Crystals of space group P-6, calculated volume per atom, formation energy, elastic constant C11 and density

For 11 crystals of space group P-6, the volume per atom, formation energy, elastic constant C11 and density were calculated with MACE-MPA-0 in MACE 0.3.16. The values are given below.

| crystal | volume per atom (Å³) | formation energy (eV/atom) | C11 (GPa) | density (g/cm³) |
|---|---|---|---|---|
| TaWMoN3 | 10.8 | -0.421 | 369.6 | 12.890 |
| TaMoN2 | 10.9 | -0.594 | 348.3 | 11.575 |
| Ti2Ru2AsP | 14.5 | -0.868 | 334.2 | 7.722 |
| Ta2WN3 | 10.8 | -0.708 | 319.9 | 15.037 |
| ScIr6AsP3 | 15.1 | -0.515 | 297.2 | 13.694 |
| Ta3Pt3SiGe2 | 15.9 | -0.451 | 275.4 | 15.086 |
| Ta3Ni3SiGe2 | 14.0 | -0.448 | 265.1 | 11.735 |
| Ge3Sn3N8 | 14.7 | 0.088 | 182.8 | 5.537 |
| Hf3Sn3P5N3 | 24.2 | -0.311 | 85.8 | 5.344 |
| Ge3Sn3P2N6 | 17.8 | 0.190 | 54.8 | 4.804 |
| LaCeCl6 | 27.0 | -2.479 | 50.9 | 3.776 |

- A tendency is seen for the volume per atom to be smaller in crystals whose elastic constant C11 is higher.
- An exception is ScIr6AsP3: its elastic constant C11 is higher than that of Ta3Ni3SiGe2 (297.2 GPa against 265.1 GPa), yet its volume per atom is larger (15.1 Å³ against 14.0 Å³).
- Split by whether they contain tin, the crystals give mean elastic constants C11 of 107.8 GPa (3 crystals) and 282.6 GPa (the rest).
- Elastic constant C11: maximum for TaWMoN3 (369.6 GPa), minimum for LaCeCl6 (50.9 GPa).

Calculations of this kind do not show whether all of these crystals can be made. Some of them exist only on paper.